The values in this table are calculated density, lattice parameter a and minimum direct gap for 11 crystals with the cubic perovskite structure, obtained with MS2 as implemented in VASP. The mean atomic mass is not a calculated result but follows from the formula.

```
crystal  density (g/cm³)  mean atomic mass (u)   a (Å)  minimum direct gap (eV)
CsSnCl3              3.5                 71.59  5.5536                     0.84
CsPbCl3              4.1                 89.29  5.6661                     2.22
SrTiO3               5.1                 36.70  3.9157                     2.61
CaSnO3               5.3                 41.36  4.0245                     3.17
CsCdF3               5.5                 60.46  4.4891                     4.84
BaTiO3               6.1                 46.64  3.9936                     2.27
SrGeO3               6.2                 41.65  3.8308                     0.99
GeSnO3               6.2                 47.87  4.0043                     2.52
SrSnO3               6.3                 50.87  4.0668                     2.62
PbZrO3               8.1                 69.28  4.1449                     2.43
SnPbO3               9.3                 74.78  4.0615                     3.07
```

The largest lattice parameter a in the table belongs to CsPbCl3, at 5.6661 Å, and the smallest to SrGeO3, at 3.8308 Å. Where the lattice parameter a is larger, the mean atomic mass is mostly higher too. The tendency does not hold for CsCdF3 and SnPbO3. Although the lattice parameter a of CsCdF3, 4.4891 Å, is larger than that of SnPbO3, 4.0615 Å, its mean atomic mass of 60.46 u is lower than the 74.78 u of SnPbO3. CaSnO3 and BaTiO3 also break the tendency: CaSnO3 has the larger lattice parameter a (4.0245 Å against 3.9936 Å), yet its mean atomic mass is lower (41.36 u against 46.64 u). The mean lattice parameter a is 4.0053 Å for the 8 crystals that contain oxygen and 5.2363 Å for the others. The lattice parameter a hardly differs between BaTiO3 (3.9936 Å) and SnPbO3 (4.0615 Å), while the mean atomic mass does: 46.64 u against 74.78 u.